This table gives 9 crystals of three elements and their volume per atom, elastic constant C33 and elastic constant C12. All values come from SevenNet-l3i5 calculations run in SevenNet.

```
crystal,structure,volume per atom (Å³),C33 (GPa),C12 (GPa)
HfWN2,P-3m1,11.3,633.20,258
TiNbN2,P-6,11.3,542.06,193
Zr2HfN3,I4/mmm,12.1,445.42,217
Ga2InN3,P6_3mc,13.2,293.35,111
Ru8Si7Ge,R3,13.5,247.19,87
NbSF2,P4/mmm,20.4,319.15,2
AlInS3,P6_3/mmc,21.2,129.10,80
Ga5As2P3,R3m,21.9,124.25,45
LiInSe2,P-4m2,27.1,42.05,13
```

The 4 crystals that contain nitrogen have a mean volume per atom of 12.0 Å³. The others have a mean of 20.8 Å³. The table shows a tendency. The higher the elastic constant C33, the smaller the volume per atom, in most cases. Compare NbSF2 and Ga2InN3. The elastic constant C33 is 319.15 GPa for NbSF2 and 293.35 GPa for Ga2InN3. The volume per atom is 20.4 Å³ for NbSF2 and 13.2 Å³ for Ga2InN3. So NbSF2 has the higher elastic constant C33 but the larger volume per atom.